Data for point defects in crystals that contain tellurium: calculated defect formation energy, maximum shift of a host atom and density of states near the Fermi level

The following data cover 9 point defects in crystals that contain tellurium. For each, the table gives the defect formation energy, maximum shift of a host atom and density of states near the Fermi level, calculated with PBEsol in the unnamed plane-wave code.

```
crystal     crystal structure                                                                                      defect  defect formation energy (eV)  max. shift of a host atom (Å)  DOS within 0.4 eV of the Fermi level (states/eV per atom)
CoTe2                    Pnnm                                                            C interstitial, cell of 25 atoms                           4.1                          0.294                                                        0.7
MnTe                NiAs type                                                           Te interstitial, cell of 37 atoms                           3.1                          2.309                                                        0.6
NbTe2                    C2/m                                                  Te vacancy (site 3 of 3), cell of 26 atoms                           2.3                          0.154                                                        0.5
TiZnTe4                  P2/m                                                  Te vacancy (4-fold site), cell of 23 atoms                           1.1                          0.658                                                        0.5
ZrTaTe2Se2               P2/m                                                                Zr vacancy, cell of 23 atoms                           3.9                          0.232                                                        0.4
GeSnSb4Te8                P-1                                           Sb-on-Te antisite (site 1 of 4), cell of 28 atoms                          −0.2                          0.104                                                        0.4
Y8SbAs3Te4               R-3m                                                            H interstitial, cell of 33 atoms                           0.0                          0.144                                                        0.3
CuBiTeO                P4/nmm                                                         Cu-on-Te antisite, cell of 32 atoms                           2.4                          0.210                                                        0.2
ScSbTe2Se                 R3m  Sb-on-Te antisite (next to 3 Sb), −1% biaxial strain in the (0001) plane, cell of 35 atoms                           0.1                          0.163                                                        0.1
```

As a rule, crystals with a higher defect formation energy also have a larger maximum shift of a host atom, though the tendency is not strict. One exception is the C interstitial in CoTe2. Its defect formation energy is higher than that of the Te interstitial in MnTe (4.1 eV against 3.1 eV), yet its maximum shift of a host atom is smaller (0.294 Å against 2.309 Å). The defects are treated as neutral, and the pure elements serve as the source and sink of the exchanged atoms.